This table gives the ionisation energy, electron affinity and band gap of 8 films with (11-20) faces. The values come from PBEsol calculations run in VASP.

| crystal | crystal structure | film | ionisation energy (eV) | electron affinity (eV) | band gap (eV) |
|---|---|---|---|---|---|
| LiBr(11-20) | – | 8 Å, Br at the surface | 7.21 | 2.17 | 5.04 |
| SiGe(11-20) | P3m1 | 3.9 Å, H-capped | 4.98 | 2.91 | 2.07 |
| Si5Ge(11-20) | P3m1 | 3.9 Å, H-capped | 5.04 | 3.00 | 2.04 |
| Mg2ZnO3(11-20) | P-3m1 | 7.5 Å | 4.67 | 3.47 | 1.20 |
| GaP(11-20) | wurtzite | 9.6 Å | 5.46 | 3.95 | 1.51 |
| MgAl2Si2(11-20) | P-3m1 | 4.1 Å | 4.54 | 4.26 | 0.28 |
| Ga2PN(11-20) | P3m1 | 5.3 Å | 5.42 | 4.40 | 1.02 |
| AlInSe3(11-20) | R3c | 6.6 Å | 5.66 | 4.92 | 0.74 |

Among these crystals, the band gap is largest for LiBr(11-20) (5.04 eV). It is smallest for MgAl2Si2(11-20) (0.28 eV). Crystals with a larger band gap mostly have a smaller electron affinity. This is a tendency, and exceptions occur. GaP(11-20) and Mg2ZnO3(11-20) form an exception. The band gap of GaP(11-20) is 1.51 eV, against 1.20 eV for Mg2ZnO3(11-20). The electron affinity of GaP(11-20) is 3.95 eV, which is larger than the 3.47 eV of Mg2ZnO3(11-20).